For each of 9 single layers, we calculated the energy above the bulk and minimum direct gap with r2SCAN+D3(BJ), using GPAW, and the results are collected in the table below.

```
crystal     energy above the bulk (J/m²)  minimum direct gap (eV)
Mg4I5Br3                            0.18                      4.4
Ga4TeSeS2                           0.25                      1.9
Ga5InSe6                            0.26                      2.5
Ga2In2SeS3                          0.26                      2.5
Hf4Se3S5                            0.32                      1.3
HfTeSe                              0.33                      1.0
ScInSe3                             0.38                      1.2
W3TeSe2S3                           0.47                      1.7
Sb4Se3S3                            0.49                      1.5
```

The minimum direct gap ranges from 1.0 eV for HfTeSe up to 4.4 eV for Mg4I5Br3. Crystals with a higher energy above the bulk tend to have a smaller minimum direct gap, although the trend is not strict. Not every pair follows this pattern. Compare Sb4Se3S3 and HfTeSe: Sb4Se3S3 has the higher energy above the bulk, 0.49 J/m² to 0.33 J/m², and still its minimum direct gap, 1.5 eV, is larger than the 1.0 eV of HfTeSe.